## Overview of formation energy, Fermi velocity, mean nearest-neighbour distance and density of states near the Fermi level in crystals that contain copper

Below are the formation energy, Fermi velocity, mean nearest-neighbour distance and density of states near the Fermi level of 7 crystals that contain copper. Every value was computed with PBE using the unnamed plane-wave code.

```
crystal           formation energy (eV/atom)  mean Fermi velocity (×10⁵ m/s)  mean nearest-neighbour distance (Å)  DOS within 0.2 eV of the Fermi level (states/eV per atom)
GaCuO2 (R3m)                         -1.0348                           1.767                                 1.92                                                       0.38
ZnCuIN (R3m)                          0.4761                           2.666                                 2.31                                                       0.86
CoCu (CsCl type)                      0.2699                           3.036                                 2.46                                                       0.93
Co2CuAg (P4mm)                        0.1951                           3.672                                 2.50                                                       0.74
CuPt (R-3m)                          -0.1642                           7.245                                 2.68                                                       0.44
AlCu (NiAs type)                     -0.0393                           9.457                                 2.48                                                       0.44
AlCu3 (Fm-3m)                        -0.1712                          11.581                                 2.53                                                       0.28
```

Crystals with a higher Fermi velocity mostly show a larger mean nearest-neighbour distance as well, with some exceptions. Comparing AlCu and Co2CuAg shows an exception. The Fermi velocity is higher for AlCu (9.457 ×10⁵ m/s) than for Co2CuAg (3.672 ×10⁵ m/s). The mean nearest-neighbour distance, however, is smaller for AlCu (2.48 Å) than for Co2CuAg (2.50 Å). The mean nearest-neighbour distance is largest for CuPt and smallest for GaCuO2, at 2.68 Å and 1.92 Å respectively.